### Crystals that contain calcium and their computed band gap and volume per atom

Using VASP with SCAN+rVV10, the band gap and volume per atom were calculated for 13 crystals that contain calcium, and the table below presents them side by side.

| crystal | band gap (eV) | volume per atom (Å³) |
|---|---|---|
| Ca2TiPtO6 (I4/m) | 1.40 | 11.3 |
| SrCaTiPtO6 (I-4) | 1.40 | 11.7 |
| CaHfN2 (I4_1/amd) | 0.43 | 12.7 |
| CaSn2PbO6 (P4/mmm) | 2.43 | 13.2 |
| CaHF (half-Heusler) | 5.09 | 13.2 |
| CaHF (P4_222) | 3.73 | 13.3 |
| CaHF (P4/nmm) | 3.02 | 13.3 |
| CaF2 (fluorite) | 7.90 | 13.3 |
| BaCaSn2O6 (P4/mmm) | 2.05 | 13.4 |
| CaO (rock salt) | 4.14 | 13.8 |
| Ca2MgPN (P4/mmm) | 0.00 | 18.6 |
| Ca2MgAsN (P4/mmm) | 0.00 | 19.0 |
| Ba4CaO5 (I4/m) | 2.48 | 19.5 |

The volume per atom ranges from 11.3 Å³ for Ca2TiPtO6 up to 19.5 Å³ for Ba4CaO5, so these two crystals mark the smallest and the largest volume per atom in the table. For this set of crystals, the band gap and the volume per atom vary largely independently of one another.

Calculations like these leave open whether every crystal listed here can be made. Some of them exist only on paper.